## Calculated band gaps for crystals that contain gallium

The table below covers 8 crystals that contain gallium. Its columns give the band gaps. None of these values was measured. They come from LDA calculations in FLEUR. The geometry of each crystal was relaxed earlier, using PBE. Unlike the other columns, the mean atomic mass depends only on the formula.

| crystal | mean atomic mass (u) | band gap (eV) |
|---|---|---|
| Ga3InO6 (Cm) | 42.00 | 1.248 |
| AlGaCu2Se4 (P-3m1) | 67.46 | 0.236 |
| Ga2O3 (R-3c) | 37.49 | 2.270 |
| GaN (wurtzite) | 41.87 | 1.712 |
| GaAs (Pa-3) | 72.32 | 0.000 |
| AlGaIn2Sb4 (R3m) | 101.67 | 0.000 |
| Al2Ga3N5 (I-4m2) | 33.32 | 2.301 |
| Al2GaAs3 (P-3m1) | 58.08 | 0.000 |

Crystals with a larger band gap tend to have a lower mean atomic mass. The tendency does not always hold. For AlGaCu2Se4 the band gap is 0.236 eV, for Al2GaAs3 it is 0.000 eV. The mean atomic mass of AlGaCu2Se4 is 67.46 u, which is higher than the 58.08 u of Al2GaAs3.